Calculated with revPBE in SIESTA, the band gap, surface energy and mean nearest-neighbour distance of 6 films that contain oxygen are collected in the table below.

| crystal | crystal structure | film | band gap (eV) | surface energy (J/m²) | mean nearest-neighbour distance (Å) |
|---|---|---|---|---|---|
| HfO2(001) | rutile | 8.1 Å | 3.28 | 1.86 | 2.0157 |
| TcO2(010) | P2_1/c | 4.8 Å | 0.00 | 1.28 | 1.9015 |
| In2O3(0001) | R-3c | 7.4 Å | 1.61 | 0.89 | 2.1181 |
| TiO2(001) | rutile | 5.9 Å | 2.68 | 0.72 | 1.8028 |
| Ta2O5(010) | Pmmn | 13.1 Å | 1.13 | 0.56 | 1.9171 |
| NaBiO2(001) | C2/c | 4.8 Å | 2.26 | 0.23 | 2.2023 |

In this table, the band gap and the mean nearest-neighbour distance show no clear relation. At 3.28 eV, the band gap of HfO2(001) is the largest in the set, and at 0.00 eV, that of TcO2(010) is the smallest.